**Band gap and static permittivity computed for crystals that contain bromine**

The band gap and static permittivity given below for 8 crystals that contain bromine come from calculations with PBEsol in the unnamed plane-wave code.

```
crystal     structure  band gap (eV)  static relative permittivity
Ac2PH2Br        P-3m1            1.3                          15.8
LaScBr4Cl2         Pm            2.3                           9.5
Th2BrN2Cl        P4mm            2.3                          22.1
LaBr2Cl            Pm            3.3                           9.6
AcBr3          P6_3/m            4.0                           8.5
Rb4Br3Cl        Im-3m            4.2                           8.9
Li2BrCl        P4/mmm            5.5                          21.9
Li4BrCl3        Pm-3m            5.9                          15.0
```

Across the table, the static permittivity ranges from 8.5 for AcBr3 to 22.1 for Th2BrN2Cl. Sorting the crystals by static permittivity gives no clear ordering of the band gap. A similar static permittivity, 22.1 for Th2BrN2Cl and 21.9 for Li2BrCl, does not mean a similar band gap here: the values are 2.3 eV and 5.5 eV.